**Summary of computed formation energy, volume per atom and density for crystals that contain indium**

Calculations with PET-OMAD-S, carried out in UPET, gave the formation energy, volume per atom and density of 10 crystals that contain indium shown in the table. The mean atomic mass was not calculated but followed directly from the formula of each crystal.

```
crystal,formation energy (eV/atom),volume per atom (Å³),density (g/cm³),mean atomic mass (u)
In3AgSbAsSe2 (Pmm2),-0.23,29.3,5.716,101
AlIn3Sb2P2 (Pmm2),-0.13,28.3,4.969,85
LiIn3As2Se2 (P-4m2),-0.51,27.0,5.058,82
AlIn2As2P (Cm),-0.29,25.4,4.775,73
AlInB4Sb6 (Cm),0.40,21.9,5.784,76
Ga2In2As3N (Fmm2),-0.16,21.7,5.805,76
AlIn2P3 (P-3m1),-0.12,18.8,5.143,58
Li3In (I4/mmm),-0.25,17.6,3.205,34
Y2Sc3InN6 (Cm),-1.60,12.5,5.681,43
AlGa3InN5 (R3m),-0.61,12.0,5.830,42
```

The volume per atom was largest for In3AgSbAsSe2 (29.3 Å³) and smallest for AlGa3InN5 (12.0 Å³). Crystals with a higher mean atomic mass generally had a larger volume per atom, although the trend was not strict. For Ga2In2As3N and AlIn2As2P, the relation was reversed: Ga2In2As3N had the higher mean atomic mass (76 u, compared with 73 u), yet its volume per atom (21.7 Å³) was smaller than that of AlIn2As2P (25.4 Å³). The mean volume per atom was 15.4 Å³ among the 3 crystals that contain nitrogen and 24.0 Å³ among those that did not.